### Calculated density, band gap and mean nearest-neighbour distance of crystals that contain magnesium

Listed below are the calculated density, band gap and mean nearest-neighbour distance of 19 crystals that contain magnesium. The calculations were done with r2SCAN in the unnamed plane-wave code. The mean atomic mass is given for reference. It depends only on the formula and was not computed.

| crystal | structure | density (g/cm³) | mean atomic mass (u) | band gap (eV) | mean nearest-neighbour distance (Å) |
|---|---|---|---|---|---|
| MgSn2Bi2 | R-3m | 7.49 | 135.9 | 0.00 | 3.06 |
| Mg2Pb2TeSe3 | P3m1 | 5.03 | 103.4 | 1.70 | 2.74 |
| LaMg2In9 | P-3m1 | 6.65 | 101.7 | 0.00 | 3.17 |
| Y3Mg3AgAu2 | Amm2 | 6.85 | 93.5 | 0.00 | 2.88 |
| MgZn4Te5 | R3m | 5.19 | 92.4 | 1.83 | 2.66 |
| MgZn2Te3 | P3m1 | 4.92 | 89.6 | 1.88 | 2.67 |
| GdMgGa | P-62m | 6.06 | 83.8 | 0.00 | 2.93 |
| Ba2MgInSi2 | Pmm2 | 4.22 | 78.3 | 0.00 | 2.97 |
| Mg6Zn5In | Imm2 | 4.22 | 49.0 | 0.00 | 2.68 |
| Mg2HfSnO6 | R3 | 6.52 | 44.2 | 4.68 | 2.03 |
| Mg2ZrHfO6 | Fm-3m | 5.11 | 41.4 | 1.50 | 2.20 |
| MgZnS2 | P3m1 | 3.02 | 38.5 | 3.05 | 2.36 |
| La2Mg17 | R-3m | 2.44 | 36.4 | 0.00 | 3.04 |
| MgCl2 | Pnnm | 2.43 | 31.7 | 5.72 | 2.49 |
| Mg4HfSiO8 | F-43m | 4.89 | 30.8 | 5.18 | 1.87 |
| Li2MgZrO4 | I-4m2 | 4.05 | 24.2 | 3.68 | 2.10 |
| NaMgF3 | Pnma | 3.12 | 20.9 | 8.04 | 2.04 |
| MgO | zinc blende | 2.82 | 20.2 | 4.34 | 1.98 |
| MgAl3B8 | Pmmm | 3.09 | 16.0 | 0.00 | 1.94 |

At the two ends of the range in mean nearest-neighbour distance are LaMg2In9, with 3.17 Å, and Mg4HfSiO8, with 1.87 Å. Looking down the table, one sees that the mean nearest-neighbour distance mostly follows the mean atomic mass: crystals with a higher mean atomic mass usually have a larger mean nearest-neighbour distance. The trend does not hold for MgZn4Te5 and La2Mg17. Although MgZn4Te5 has the higher mean atomic mass of the two (92.4 u against 36.4 u), its mean nearest-neighbour distance is smaller than that of La2Mg17 (2.66 Å against 3.04 Å).

Whether all of these crystals can be made is not something these calculations show, and some exist only on paper.